This entry records the volume per atom and elastic constant C44 of 16 crystals of space group R3m. The values came from PET-OMat-S calculations run in UPET.

```
crystal     volume per atom (Å³)  C44 (GPa)
AlIn6As3P4                 26.90       26.3
TiNbAl3Ni3                 13.80       47.1
Al5Sb4P                    28.23       26.3
Al7As5P2                   22.75       36.5
Mg5TeSeS3                  25.89       14.7
Nb3V3Mn2                   14.51       60.5
NiAgAsCl                   18.52       10.0
NbInCS                     17.84       29.8
HfTi3WC5                   10.70      191.4
Al3Ga2AsP4                 21.40       41.4
Ga3InSb4                   31.65       21.2
AlIn6Sb4P3                 31.17       19.0
Sc4Al2InN7                 10.86      106.2
CrCuAsI                    22.71       18.2
ZrNbSiB                    15.72      112.2
Si9Pb                      22.10       39.9
```

Crystals with a larger volume per atom mostly had a lower elastic constant C44. One case ran the other way: AlIn6As3P4, with the larger volume per atom (26.90 Å³ against 18.52 Å³ for NiAgAsCl), had an elastic constant C44 of 26.3 GPa, higher than the 10.0 GPa of NiAgAsCl. Similar volume per atom did not mean similar elastic constant C44 here. For HfTi3WC5 and Sc4Al2InN7 the volume per atom was 10.70 Å³ and 10.86 Å³, while the elastic constant C44 was 191.4 GPa and 106.2 GPa.